For 14 crystals of space group P-6m2, the elastic constant C12 and mean nearest-neighbour distance were calculated with SevenNet-0, using SevenNet 0.13.0. The results are given in the table below.

```
crystal	C12 (GPa)	mean nearest-neighbour distance (Å)
LaGaCd	78.1	2.9779
TaRh6Mo	204.3	2.7213
TiTaCu2	155.1	2.7183
LiMn6In3Sb3	67.4	2.7120
Al5CuAg	70.0	2.7075
TiCu2Mo	184.1	2.6716
NbNi6Mo	184.7	2.5316
CoNi2Pd	184.2	2.4813
Co4GePb	307.9	2.4290
NbMoN2	257.4	2.2278
La2ScGaO6	120.5	2.0907
Sc2AlBiO6	217.4	2.0564
MgZnNF	122.4	2.0344
In2CuSnO6	141.0	2.0292
```

Knowing the mean nearest-neighbour distance of a crystal in this table says little about its elastic constant C12. The mean nearest-neighbour distance ranges from 2.0292 Å for In2CuSnO6 to 2.9779 Å for LaGaCd. Although TaRh6Mo and LiMn6In3Sb3 share almost the same mean nearest-neighbour distance (2.7213 Å against 2.7120 Å), the elastic constant C12 of TaRh6Mo is 204.3 GPa and that of LiMn6In3Sb3 is 67.4 GPa.